The table below lists the minimum direct gap, volume per atom and effective electron mass of 8 crystals that contain strontium, calculated with PBE in VASP. The calculations did not establish that every crystal here can be made. Several are so far only on paper.

```
crystal,structure,minimum direct gap (eV),volume per atom (Å³),electron mass (mₑ)
SrZrTiPbO6,F-43m,2.5,13.434,0.7
Sr7CaZr8O24,Pm-3m,3.3,14.505,0.5
Sr2ZrHfO6,P2_1/c,3.9,14.020,0.7
Sr2TiSnO6,Amm2,3.1,13.226,0.5
SrCa2F6,I4/mmm,7.0,14.911,0.6
BaSrZrTiO6,Pmm2,2.5,13.957,0.7
Sr2ScSbO6,I4/m,3.4,13.436,0.6
Sr2HfSnO6,Fm-3m,3.8,14.014,0.3
```

In most cases, the crystals with the larger minimum direct gap also showed the larger volume per atom. The trend did not hold for Sr2HfSnO6 and Sr7CaZr8O24: Sr2HfSnO6 had the larger minimum direct gap (3.8 eV, against 3.3 eV for Sr7CaZr8O24), but its volume per atom, 14.014 Å³, was smaller than that of Sr7CaZr8O24, 14.505 Å³. Of the crystals in the table, SrCa2F6 had the largest volume per atom (14.911 Å³) and Sr2TiSnO6 the smallest volume per atom (13.226 Å³).